# Results for point defects in crystals that contain oxygen: maximum atomic spin moment and maximum gap near the Fermi level

Using VASP 6.6.1 at the LDA+U level, I obtained the maximum atomic spin moment and maximum gap near the Fermi level of 11 point defects in crystals that contain oxygen, as listed below. All structures were first relaxed with r2SCAN, and I used them as they were.

```
crystal,crystal structure,defect,max. spin moment of an atom (μB),max. gap near the Fermi level (eV)
CaWO4,I4_1/a,"Ta-doped, cell of 24 atoms",0.122,3.836
SrBi2O6,P-31m,"Ti-doped, cell of 27 atoms",0.123,1.308
InCuO2,R-3m,"Zn-doped, cell of 28 atoms",0.135,0.644
GeO2,P4_12_12,"Ag-doped, cell of 24 atoms",0.170,1.614
MgZn2O3,P3m1,"N-doped, cell of 24 atoms",0.478,1.324
Cu2GeO4,I4_1/amd,"Si-doped, cell of 28 atoms",0.645,0.808
MgO,rock salt,"Ni-doped, cell of 54 atoms",1.694,3.479
CaCu2O2,I4_1/amd,12.5% Co,2.010,1.374
SrTiO3,cubic perovskite,"Mn-doped, cell of 40 atoms",2.893,1.260
MnAl2O4,spinel,"Mn vacancy, cell of 27 atoms",4.329,2.616
MnCO3,R-3c,"C vacancy, cell of 39 atoms",4.606,1.568
```

In this table I find no clear relation between the maximum gap near the Fermi level and the maximum atomic spin moment. In this table the C vacancy in MnCO3 has the largest maximum atomic spin moment, 4.606 μB, and Ta-doped CaWO4 the smallest, 0.122 μB.